Table of mean nearest-neighbour distance and minimum optical phonon frequency for a set of crystals that contain tellurium

Using VASP 6.6.1 with r2SCAN, we computed the mean nearest-neighbour distance and minimum optical phonon frequency for a set of 11 crystals that contain tellurium, listed in the table that follows. Mean atomic masses are included for reference. They come from the formulas, not from the calculations.

```
crystal              mean nearest-neighbour distance (Å)  min. optical phonon at Γ (cm⁻¹)  mean atomic mass (u)
NbTe (NiAs type)                                  2.7863                              121                 110.3
Ga2Cu2TeS3 (C2)                                   2.3378                               74                  61.3
In3CuP2Te2 (P-4m2)                                2.5727                               50                  90.6
Cd4TeS3 (P-43m)                                   2.5988                               46                  84.2
Cd4Te3S (Pmm2)                                    2.6990                               33                 108.1
Cd3TeSe2 (P3m1)                                   2.6873                               28                 103.8
Cu2HgSiTe3S (Cm)                                  2.4159                               26                  96.3
GeSnTeSe (Pmm2)                                   2.8218                               22                  99.5
In3AuSb2Te2 (P-4m2)                               2.7955                               18                 130.0
Hg5Te3Se2 (I-4m2)                                 2.7616                               13                 154.4
Hg4Te3Se (P-4m2)                                  2.7933                               11                 158.0
```

At the top of the range, the minimum optical phonon frequency of NbTe is highest, at 121 cm⁻¹. At the bottom sits Hg4Te3Se, with 11 cm⁻¹. The minimum optical phonon frequency and the mean atomic mass pull in opposite directions. A higher minimum optical phonon frequency usually means a lower mean atomic mass. An exception to this trend shows up with NbTe and Cu2HgSiTe3S. Although NbTe has the higher minimum optical phonon frequency of the two (121 cm⁻¹ against 26 cm⁻¹), its mean atomic mass is higher, at 110.3 u against 96.3 u. The mean minimum optical phonon frequency is 18 cm⁻¹ among the 4 crystals that contain selenium and 53 cm⁻¹ among the rest. Whether all of these crystals can be made is not something calculations of this kind can answer. Some exist only on paper.